## Computed minimum optical phonon frequency, elastic constant C12 and volume per atom for crystals with the Heusler structure

Here we summarize EAM calculations in LAMMPS of the minimum optical phonon frequency, elastic constant C12 and volume per atom for 10 crystals with the Heusler structure.

| crystal | min. optical phonon at Γ (cm⁻¹) | C12 (GPa) | volume per atom (Å³) |
|---|---|---|---|
| CuAgAu2 | 91.59 | 132.04 | 15.8 |
| CoAg2Pb | 105.50 | 97.20 | 18.8 |
| AgAuPd2 | 112.66 | 155.75 | 16.0 |
| Al2CoPt | 129.03 | 133.19 | 13.7 |
| CuAgPd2 | 138.56 | 149.66 | 14.9 |
| CoCuAg2 | 144.99 | 124.90 | 14.5 |
| ZrAlCu2 | 156.64 | 97.86 | 15.2 |
| TiCu2Ag | 159.93 | 106.71 | 14.9 |
| TaWMo2 | 160.34 | 182.31 | 16.3 |
| AlNi2W | 182.80 | 135.63 | 13.7 |

The elastic constant C12 is highest for TaWMo2, with 182.31 GPa, and lowest for CoAg2Pb, with 97.20 GPa. Across the table, the minimum optical phonon frequency does not follow the elastic constant C12 in any obvious way. The crystals Al2CoPt and AlNi2W have nearly the same elastic constant C12, 133.19 GPa and 135.63 GPa, but clearly different values of minimum optical phonon frequency, 129.03 cm⁻¹ and 182.80 cm⁻¹.